### Point defects in crystals that contain oxygen, gap between filled and empty levels and defect formation energy

The table below holds the gap between filled and empty levels and defect formation energy for 9 point defects in crystals that contain oxygen. All values are computed with r2SCAN in VASP.

```
crystal      crystal structure                                     defect  gap between filled and empty levels (eV)  defect formation energy (eV)
YScSi2O7                  C2/m  O vacancy (site 5 of 5), cell of 43 atoms                                      3.38                         6.261
MnAl2O4                 spinel               Al vacancy, cell of 55 atoms                                      0.00                         8.121
SnO2                     I-42d           H interstitial, cell of 25 atoms                                      0.00                         0.333
MgZn3Cd2O6                  Cm           O interstitial, cell of 37 atoms                                      1.12                         0.745
HfTiO4                      Pc           H interstitial, cell of 25 atoms                                      0.52                         1.138
SiGeO4                  C222_1               Si vacancy, cell of 23 atoms                                      1.69                        15.485
Ba3SrMo4O16                 P1           O interstitial, cell of 25 atoms                                      3.42                         1.115
TiO2                      Pbcn          Li interstitial, cell of 25 atoms                                      0.00                        -1.006
GaCuO2                    R-3m               Ga vacancy, cell of 27 atoms                                      0.00                         6.423
```

I could not find a clear link between the defect formation energy and the gap between filled and empty levels in these data.